**Crystals that contain gallium: volume per atom, formation energy and density**

The table below lists the volume per atom, formation energy and density of 14 crystals that contain gallium, all calculated with PW91 in SIESTA 5.4.2.

| crystal | structure | volume per atom (Å³) | formation energy (eV/atom) | density (g/cm³) |
|---|---|---|---|---|
| Ga4NiCu4Pt | P4mm | 13.771 | −0.1120 | 9.488 |
| GaInAg2Se4 | Ama2 | 28.201 | −0.3668 | 5.271 |
| GaInAg2Te4 | Ama2 | 34.176 | −0.1992 | 5.531 |
| Sc2AlGaO6 | R3 | 10.547 | −3.0522 | 4.449 |
| AlGaInN3 | P3m1 | 12.881 | −0.6590 | 5.447 |
| GaCu3 | P6_3/mmc | 12.700 | −0.0871 | 8.511 |
| Al2GaSb2As | Pm | 28.159 | −0.2662 | 4.346 |
| ScAlGa2O6 | R3 | 10.264 | −2.6010 | 4.973 |
| Al4Ga3Sb5As2 | R3m | 28.642 | −0.2355 | 4.455 |
| AlGaTlSb3 | Imm2 | 33.295 | −0.0655 | 5.539 |
| Sr3GaN3 | P6_3/m | 19.582 | −0.9233 | 4.538 |
| Ga4NiCu4Ir | P4mm | 13.478 | −0.0782 | 9.659 |
| V3GaO6 | R3 | 20.465 | −1.9742 | 2.585 |
| GaInAg2S4 | Ama2 | 24.314 | −0.4317 | 4.512 |

The density and the formation energy tend to rise together: most crystals with a higher density also have a higher formation energy. A case that does not fit is that of ScAlGa2O6 and Al2GaSb2As. The density is 4.973 g/cm³ for ScAlGa2O6 and 4.346 g/cm³ for Al2GaSb2As, and the formation energy is −2.6010 eV/atom and −0.2662 eV/atom, so the crystal with the higher density here has the lower formation energy. The same kind of departure appears when AlGaInN3 is compared with Al4Ga3Sb5As2. At 5.447 g/cm³, the density of AlGaInN3 is higher than that of Al4Ga3Sb5As2, which is 4.455 g/cm³, but the formation energy of AlGaInN3, at −0.6590 eV/atom, is lower than the value of −0.2355 eV/atom for Al4Ga3Sb5As2. The 3 crystals that contain oxygen have a mean formation energy of −2.5425 eV/atom, compared with −0.3113 eV/atom for the others.